Longitudinal speed of sound and density of crystals of space group R3m that contain nitrogen

Here we give the longitudinal speed of sound and density for 10 crystals of space group R3m that contain nitrogen. These are calculated values, obtained with MACE-MPA-0 in MACE.

```
crystal     longitudinal speed of sound (km/s)  density (g/cm³)
B5P4N                                     9.76             3.04
Sc4Al3N7                                  9.90             4.16
Y2Sc2AlN5                                 8.30             4.97
Sc2AlIn2N5                                7.37             6.03
YSc2In2N5                                 7.06             6.25
Ti3Nb2C2N3                                8.91             6.36
Sc2GaIn2N5                                6.80             6.49
Zr4N3                                     6.34             6.87
Zr4HfCN4                                  7.44             8.27
HfWCN                                     5.45            14.58
```

Sc4Al3N7 has the highest longitudinal speed of sound in the set, at 9.90 km/s, while the lowest longitudinal speed of sound belongs to HfWCN, at 5.45 km/s. On the whole, the higher the longitudinal speed of sound, the lower the density. Ti3Nb2C2N3 goes against the trend when set beside Sc2AlIn2N5. Its longitudinal speed of sound is higher, 8.91 km/s against 7.37 km/s, while its density is higher, 6.36 g/cm³ against 6.03 g/cm³.